# Crystals that contain nitrogen: calculated Fermi velocities

I ran BLYP calculations in Quantum ESPRESSO 7.5 for 7 crystals that contain nitrogen, and the table gives the resulting Fermi velocities. I used structures that had been relaxed beforehand with PBEsol. The mean atomic mass did not need a calculation and simply followed from the chemical formula.

| crystal | structure | mean Fermi velocity (×10⁵ m/s) | mean atomic mass (u) |
|---|---|---|---|
| ZrNbN2 | P4/mmm | 8.0 | 53 |
| HfTiN2 | P4/mmm | 7.2 | 64 |
| Nb2CN | R-3m | 7.1 | 53 |
| Ti2NO | R-3m | 5.2 | 31 |
| GaInAsN | Pmm2 | 5.1 | 68 |
| HfWN2 | P-3m1 | 4.3 | 98 |
| VN | WC type | 2.5 | 32 |

Plotting the Fermi velocity against the mean atomic mass for these crystals gave no clear pattern.